Arsenic-doped crystals that contain tin, computed change in volume per atom, distance to the site's neighbours and substitution energy

For 11 arsenic-doped crystals that contain tin, change in volume per atom, distance to the site's neighbours and substitution energy were computed. The method was MACE-MPA-0, and the program was MACE 0.3.16. The table shows the results.

| crystal | crystal structure | defect | change in volume (%) | mean distance to neighbours (Å) | substitution energy (eV) |
|---|---|---|---|---|---|
| Ge15Sn | P3m1 | As-doped, cell of 48 atoms | 0.0 | 2.5351 | 0.051 |
| Ge7Sn | Cm | As-doped, cell of 32 atoms | -1.4 | 2.5248 | -0.114 |
| SiGe4Sn | P2_1 | As-doped, cell of 36 atoms | -1.3 | 2.5639 | 0.021 |
| Ag2HgSnSe2S2 | C2 | As-doped, cell of 32 atoms | 0.6 | 2.5776 | 0.787 |
| Sn5Se3S2 | C2/m | As-doped, cell of 30 atoms | -0.3 | 2.9165 | 0.833 |
| Ni3Sn | P6_3/mmc | As-doped, cell of 24 atoms | -1.6 | 2.5869 | 0.369 |
| Sn3PbTe4 | Cmmm | As-doped, cell of 32 atoms | -1.2 | 3.0270 | 0.819 |
| Si3Ge4Sn | Pmm2 | As-doped, cell of 32 atoms | 0.0 | 2.5738 | -0.148 |
| Sn2TeS3 | R-3m | As-doped, cell of 24 atoms | 0.5 | 2.7408 | 1.210 |
| Si4GeSn | P3m1 | As-doped, cell of 36 atoms | -1.4 | 2.4690 | -0.474 |
| SiSn | R3m | As-doped, cell of 32 atoms | -1.1 | 2.7030 | -0.324 |

As-doped Sn2TeS3 has the highest substitution energy in the table, 1.210 eV. The lowest substitution energy belongs to As-doped Si4GeSn, with -0.474 eV. Sorted by substitution energy, the crystals show a mostly rising distance to the site's neighbours. A crystal with a higher substitution energy usually has a larger distance to the site's neighbours. As-doped Ge15Sn and As-doped SiSn break the trend. The substitution energy is higher for As-doped Ge15Sn (0.051 eV) than for As-doped SiSn (-0.324 eV). The distance to the site's neighbours is smaller for As-doped Ge15Sn (2.5351 Å) than for As-doped SiSn (2.7030 Å). As-doped Sn2TeS3 and As-doped Sn3PbTe4 likewise do not follow the tendency. For As-doped Sn2TeS3, the substitution energy is 1.210 eV. For As-doped Sn3PbTe4, it is 0.819 eV. The distance to the site's neighbours is 2.7408 Å for As-doped Sn2TeS3 and 3.0270 Å for As-doped Sn3PbTe4. So As-doped Sn2TeS3 has the higher substitution energy, but its distance to the site's neighbours is smaller. Of the crystals in the table, 3 contain sulfur. Mean substitution energy of this group: 0.943 eV. Mean substitution energy of the others: 0.025 eV.

Conditions: neutral defects, with atoms exchanged with the pure elements.